## Calculated formation energy and mean nearest-neighbour distance of crystals that contain bromine

For 8 crystals that contain bromine, the table shows the formation energy and mean nearest-neighbour distance. These were obtained from PBE+D3(BJ) calculations in CP2K.

```
crystal,structure,formation energy (eV/atom),mean nearest-neighbour distance (Å)
RbAgBr2,P-3m1,-1.168,3.0508
LiBiBr4,C2/m,-1.233,2.7802
Bi4PBrO4,C2/m,-0.809,2.4424
Cs6IBrO2,P4/mmm,-1.360,3.1705
LaBr2,P6_3/mmc,-2.029,3.0450
RbBr,rock salt,-2.011,3.4565
CuBr,P4/nmm,-0.371,2.5290
As2P5Br3,Cm,-0.102,2.4472
```

In most cases, a higher formation energy goes with a smaller mean nearest-neighbour distance. Cs6IBrO2 and LaBr2 go against this tendency. The formation energy of Cs6IBrO2 is higher, -1.360 eV/atom against -2.029 eV/atom. Yet its mean nearest-neighbour distance is larger, 3.1705 Å against 3.0450 Å.